For 10 films with (110) faces I computed the mean nearest-neighbour distance, ionisation energy and electron affinity with r2SCAN in VASP 6.6.1. The table gives the results.

| crystal | crystal structure | film | mean nearest-neighbour distance (Å) | ionisation energy (eV) | electron affinity (eV) |
|---|---|---|---|---|---|
| Rb2SiF6(110) | Fm-3m | 9.1 Å | 1.9678 | 8.52 | 0.9 |
| ScN(110) | zinc blende | 10.3 Å | 2.0638 | 3.72 | 1.9 |
| MgO(110) | rock salt | 19.3 Å | 2.0644 | 4.83 | 2.1 |
| NbN(110) | I4_1md | 7.1 Å | 2.1348 | 2.76 | 2.5 |
| ZnS(110) | zinc blende | 11.4 Å | 2.2885 | 6.32 | 3.4 |
| Nb2O5(110) | C2/m | 7.3 Å | 1.8324 | 7.08 | 4.0 |
| Cs2PtF6(110) | Fm-3m | 9.5 Å | 2.2077 | 6.95 | 4.1 |
| CdS(110) | zinc blende | 12.4 Å | 2.5032 | 6.25 | 4.3 |
| ZnF2(110) | rutile | 13.6 Å | 1.9885 | 8.51 | 4.8 |
| BP(110) | zinc blende | 9.6 Å | 1.9268 | 5.77 | 5.0 |

In this table I see no clear relation between the electron affinity and the ionisation energy. Of all entries, BP(110) shows the largest electron affinity, at 5.0 eV, while the smallest electron affinity belongs to Rb2SiF6(110), at 0.9 eV.